Table of shear modulus and formation energy for crystals that contain indium

This table holds shear modulus and formation energy for 7 crystals that contain indium, each obtained from r2SCAN calculations run in VASP.

| crystal | shear modulus (GPa) | formation energy (eV/atom) |
|---|---|---|
| In6SbAsP4 (C222) | 31 | -0.326 |
| In3P2N (P3m1) | 34 | -0.124 |
| AlInP2 (P-4m2) | 42 | -0.539 |
| In3SbAs2 (I-4m2) | 25 | -0.322 |
| GaInAs2 (P3m1) | 34 | -0.382 |
| Sc3InO (Pm-3m) | 66 | -1.636 |
| AlIn2As3 (P3m1) | 33 | -0.449 |

Where the shear modulus is higher, the formation energy is usually lower. Compare In3P2N with In6SbAsP4: shear modulus 34 GPa and 31 GPa, formation energy -0.124 eV/atom and -0.326 eV/atom. Here the higher shear modulus comes with the higher formation energy. The formation energy is highest for In3P2N at -0.124 eV/atom and lowest for Sc3InO at -1.636 eV/atom.